The formation energy and bulk modulus of the 14 crystals of three elements in the following table are calculated values, obtained with PBEsol as implemented in GPAW 26.7.0.

```json
[
  {"crystal": "RbK5I6", "structure": "C2/m", "formation energy (eV/atom)": -1.6444, "bulk modulus (GPa)": 12},
  {"crystal": "NaBS2", "structure": "P2_1/c", "formation energy (eV/atom)": -0.7191, "bulk modulus (GPa)": 19},
  {"crystal": "KPbBr3", "structure": "cubic perovskite", "formation energy (eV/atom)": -1.2899, "bulk modulus (GPa)": 22},
  {"crystal": "GaInSb2", "structure": "R3m", "formation energy (eV/atom)": -0.0922, "bulk modulus (GPa)": 48},
  {"crystal": "CdPbTe2", "structure": "R-3m", "formation energy (eV/atom)": -0.3023, "bulk modulus (GPa)": 50},
  {"crystal": "Sn3TeSe2", "structure": "P-3m1", "formation energy (eV/atom)": -0.3858, "bulk modulus (GPa)": 53},
  {"crystal": "In4SbP3", "structure": "P-43m", "formation energy (eV/atom)": -0.1491, "bulk modulus (GPa)": 60},
  {"crystal": "YGaPb", "structure": "P-62m", "formation energy (eV/atom)": -0.4427, "bulk modulus (GPa)": 61},
  {"crystal": "SrCuH3", "structure": "cubic perovskite", "formation energy (eV/atom)": -0.3771, "bulk modulus (GPa)": 76},
  {"crystal": "MgSb2O6", "structure": "P-42_1m", "formation energy (eV/atom)": -1.7118, "bulk modulus (GPa)": 158},
  {"crystal": "SiSnC2", "structure": "R3m", "formation energy (eV/atom)": 0.3947, "bulk modulus (GPa)": 170},
  {"crystal": "Nb2AsP", "structure": "Imm2", "formation energy (eV/atom)": -0.9281, "bulk modulus (GPa)": 190},
  {"crystal": "HfWO5", "structure": "Pmma", "formation energy (eV/atom)": -2.6524, "bulk modulus (GPa)": 204},
  {"crystal": "TaSiC2", "structure": "P6_3mc", "formation energy (eV/atom)": 0.1187, "bulk modulus (GPa)": 208}
]
```

Across these entries, the formation energy does not follow the bulk modulus in any recognizable way. Among the 3 crystals that contain lead, the bulk modulus averages 44 GPa, whereas the others give a mean of 109 GPa. The bulk modulus ranges from 12 GPa for RbK5I6 up to 208 GPa for TaSiC2.